## Data on crystals of space group Pm: mean nearest-neighbour distance, Debye temperature and shear modulus

The table below gives the mean nearest-neighbour distance, Debye temperature and shear modulus of 12 crystals of space group Pm, calculated with SevenNet-l3i5 in SevenNet 0.13.0. Not all of the crystals considered here are necessarily obtainable in practice, as calculations of this kind cannot show that. Some are purely hypothetical.

| crystal | mean nearest-neighbour distance (Å) | elastic Debye temperature (K) | shear modulus (GPa) |
|---|---|---|---|
| Cu2AgGe | 2.5751 | 197.7 | 17.9 |
| Si5GeSn2 | 2.4560 | 326.6 | 31.1 |
| Nb2WCN2 | 2.0907 | 415.2 | 76.5 |
| TiNiMo2Ge8 | 2.5760 | 270.0 | 31.0 |
| ZrNb2Pb3O9 | 2.1459 | 339.1 | 49.2 |
| Cr3FeCoMoB4 | 2.0374 | 661.6 | 127.9 |
| Pd3PtGe4 | 2.5129 | 203.8 | 23.9 |
| Ga3AlN4 | 1.9339 | 634.4 | 98.8 |
| Si2Ge11Sn3 | 2.4984 | 244.8 | 23.0 |
| NiPt4W2Si5 | 2.4359 | 249.3 | 41.5 |
| Cu9Ag3Sn4 | 2.6679 | 185.3 | 17.1 |
| Mg2Zn5CdO8 | 2.0099 | 386.9 | 36.3 |

At 2.6679 Å, the mean nearest-neighbour distance of Cu9Ag3Sn4 is the largest in the table. The mean nearest-neighbour distance of Ga3AlN4, at 1.9339 Å, is the smallest. Where the Debye temperature is higher, the mean nearest-neighbour distance is generally smaller. The tendency does not hold for TiNiMo2Ge8 and Pd3PtGe4. Here the crystal with the higher Debye temperature, TiNiMo2Ge8 (270.0 K against 203.8 K), has the larger mean nearest-neighbour distance (2.5760 Å against 2.5129 Å).